### Computed density of states near the Fermi level, mean nearest-neighbour distance and formation energy for crystals that contain arsenic

Below are the density of states near the Fermi level, mean nearest-neighbour distance and formation energy of 11 crystals that contain arsenic. All values were calculated with PBEsol in GPAW 26.7.0.

| crystal | structure | DOS within 0.2 eV of the Fermi level (states/eV per atom) | mean nearest-neighbour distance (Å) | formation energy (eV/atom) |
|---|---|---|---|---|
| HfCoAs | half-Heusler | 1.1 | 2.5371 | -0.230 |
| Ga3Bi2As | P3m1 | 0.1 | 2.5997 | -0.033 |
| Cs2LiAsBr6 | P4/mmm | 0.2 | 2.8273 | -1.337 |
| SrMnNiAs2 | I-4m2 | 0.6 | 2.5535 | -0.612 |
| ScTaIn2As2 | F222 | 0.5 | 2.7869 | -0.256 |
| NbMoAs2 | P-6m2 | 0.7 | 2.5940 | -0.134 |
| TaAs | WC type | 0.1 | 2.6068 | -0.604 |
| Ca3VAs2C | P-6m2 | 0.6 | 2.5654 | -0.258 |
| CoAuAs | P-62m | 1.0 | 2.5107 | 0.364 |
| RuPbAsP | P3m1 | 0.5 | 2.4163 | 0.114 |
| GaB3Sb2As2 | P3m1 | 0.1 | 2.1772 | 0.209 |

- Cs2LiAsBr6 had the largest mean nearest-neighbour distance, 2.8273 Å, and GaB3Sb2As2 the smallest, 2.1772 Å.
- Where the mean nearest-neighbour distance was larger, the formation energy was usually lower.
- This did not hold for Ga3Bi2As and SrMnNiAs2. Ga3Bi2As had a larger mean nearest-neighbour distance (2.5997 Å, against 2.5535 Å for SrMnNiAs2), and yet its formation energy was higher: -0.033 eV/atom against -0.612 eV/atom.